## Gold-doped crystals and their change in volume per atom and distance to the site's neighbours

The calculations cover 12 gold-doped crystals. They were run with PET-OMAD-S in UPET 0.3.1. The table collects the resulting change in volume per atom and distance to the site's neighbours.

```
crystal       crystal structure                      defect  change in volume (%)  mean distance to neighbours (Å)
Mg                          fcc  Au-doped, cell of 27 atoms                −2.272                           3.0592
Sn4Pb2Te3Se3               P2/m  Au-doped, cell of 24 atoms                −2.101                           2.9457
Mg2Cd3Ag3                 P-6m2  Au-doped, cell of 24 atoms                −0.987                           2.9239
SnPbSe2                      P1  Au-doped, cell of 24 atoms                −2.030                           2.9182
Mg2Pb4SeS5                 P3m1  Au-doped, cell of 36 atoms                −1.099                           2.8785
Pt                          fcc  Au-doped, cell of 27 atoms                 0.445                           2.7781
Ag2SiTe3                 Cmc2_1  Au-doped, cell of 36 atoms                −0.188                           2.7184
ZrTi2PtSi4                   Pm  Au-doped, cell of 32 atoms                 1.095                           2.6788
NiPdSi2                  P2_1/m  Au-doped, cell of 32 atoms                 0.873                           2.6453
SrZnPdSi2                 I-4m2  Au-doped, cell of 25 atoms                 0.659                           2.5056
CdP2                     Pna2_1  Au-doped, cell of 24 atoms                −1.701                           2.4285
CuOsO3                     R-3c  Au-doped, cell of 40 atoms                 1.489                           2.1098
```

A larger distance to the site's neighbours usually means a smaller change in volume per atom in this table. The link is a tendency, not an exact one. One exception is Au-doped Pt against Au-doped CdP2. Au-doped Pt has the larger distance to the site's neighbours (2.7781 Å against 2.4285 Å). Yet its change in volume per atom is larger: 0.445 % against −1.701 %. Consider the 3 crystals that contain selenium. Their change in volume per atom averages −1.743 %. For all other crystals, the average is −0.065 %. The largest change in volume per atom in the table is that of Au-doped CuOsO3. The smallest is that of Au-doped Mg.